# Calculated density of states near the Fermi level and maximum atomic spin moment for films that contain nickel

The following 6 films that contain nickel were calculated with LDA. The program was Quantum ESPRESSO. The table shows their density of states near the Fermi level and maximum atomic spin moment.

| crystal | crystal structure | film | DOS within 0.2 eV of the Fermi level (states/eV per atom) | max. spin moment of an atom (μB) |
|---|---|---|---|---|
| Ni5Ru2(111) | – | 14 Å, Ru at the surface | 1.5 | 0.61 |
| NiPt(10-10) | R-3m | 3.8 Å | 1.9 | 0.87 |
| NiPd(10-10) | R-3m | 4.6 Å | 1.7 | 0.93 |
| CdNiO2(11-20) | P3m1 | 6.5 Å | 0.5 | 1.38 |
| MnNiP(010) | Pnma | 6.9 Å | 0.8 | 2.17 |
| MnNi2Sb(110) | Heusler | 8.3 Å | 0.6 | 3.56 |

On the whole, the density of states near the Fermi level is lower where the maximum atomic spin moment is larger. This is a tendency, not a law. NiPt(10-10) is an exception. Its maximum atomic spin moment is larger than that of Ni5Ru2(111) (0.87 μB against 0.61 μB). Yet its density of states near the Fermi level, 1.9 states/eV per atom, is higher than that of Ni5Ru2(111), 1.5 states/eV per atom. At the top of the range lies MnNi2Sb(110), with a maximum atomic spin moment of 3.56 μB. At the bottom lies Ni5Ru2(111), with 0.61 μB.